**Crystals that contain bismuth: band gaps**

I calculated the band gaps of 12 crystals that contain bismuth with HSE06@PBE, using GPAW 26.7.0, and the table lists the results. The structures used here had been relaxed beforehand with PBE, not with the method of the calculations themselves. Of the quantities listed, only the mean atomic mass is not a calculated value, because it is given by the formula.

```
crystal	structure	band gap (eV)	mean atomic mass (u)
RbBiF6	R-3	5.057	51
NaBiF4	R-3m	5.975	51
LuAl2BiO6	P4/mmm	4.276	53
KYTaBiO6	P4mm	3.119	61
NaBiO2	C2/m	2.521	66
Bi3AsO7	P-1	3.215	74
Cs3BiSbCl9	P3m1	3.569	75
NaBiSeS	R3m	1.884	86
Ba2Bi2O5	P2_1/c	3.078	86
CsBiO2	C2/c	3.413	93
NaBiTeSe	R3m	1.656	110
BiSb3Te4S2	Cm	0.687	115
```

The band gap ranges from 0.687 eV for BiSb3Te4S2 to 5.975 eV for NaBiF4. I see a general tendency for the band gap to be smaller in crystals whose mean atomic mass is higher. The tendency does not hold for CsBiO2 and NaBiO2: with 93 u the mean atomic mass of CsBiO2 is higher than the 66 u of NaBiO2, while the band gap of CsBiO2, 3.413 eV, is larger than that of NaBiO2, 2.521 eV.